### Computed mean nearest-neighbour distance and density of crystals of four elements

For 19 crystals of four elements, mean nearest-neighbour distance and density were calculated with r2SCAN in VASP and are tabulated below. The column of mean atomic mass follows directly from each formula.

```
crystal       structure  mean nearest-neighbour distance (Å)  mean atomic mass (u)  density (g/cm³)
SrMgC2O6         Pmc2_1                               1.4895                 23.19             3.44
CdHClO           P6_3mc                               1.7307                 41.22             4.52
HfIn2SiO7            Cm                               1.8281                 49.84             6.12
ZrHfV2O8           P422                               1.8899                 41.63             6.69
Sc2TaNbO8          Pnc2                               1.9667                 40.98             5.87
BaAl2SnO6        P4/mmm                               2.0052                 40.60             6.32
NaLiTa2O6           R32                               2.0196                 48.78             7.18
TiAlBi2O6         Fm-3m                               2.0628                 58.88             8.57
NbCrAlC           P-6m2                               2.2248                 45.97             5.96
Hf2TiC2N           P3m1                               2.2312                 73.81            10.69
Cu2HgSiS4         I-42m                               2.2386                 60.50             5.23
AlBSbAs             R3m                               2.3312                 58.62             4.58
CaHfPd4P4          C2/m                               2.3915                 76.81             7.60
Al8CoNi4Cu         P2/m                               2.4177                 40.94             5.22
BeCdPb2As4        I-42m                               2.4334                104.44             6.55
Al7Co3Ni2Pt2       P2/m                               2.4929                 62.37             8.31
Hf2TiMoSi4           Pm                               2.5099                 76.64             8.13
Ti2Al9NiPt3          R3                               2.5320                 65.50             6.61
Al2GaIn5Se8          C2                               2.5880                 83.10             5.14
```

The mean nearest-neighbour distance ranges from 1.4895 Å for SrMgC2O6 to 2.5880 Å for Al2GaIn5Se8. Mean atomic mass and mean nearest-neighbour distance tend to increase together across the table. HfIn2SiO7 and Al8CoNi4Cu run against this trend. The mean atomic mass of HfIn2SiO7 is higher (49.84 u against 40.94 u), but its mean nearest-neighbour distance is smaller (1.8281 Å against 2.4177 Å). Similar mean atomic mass (40.98 u for Sc2TaNbO8, 40.94 u for Al8CoNi4Cu) does not imply similar mean nearest-neighbour distance here: 1.9667 Å against 2.4177 Å.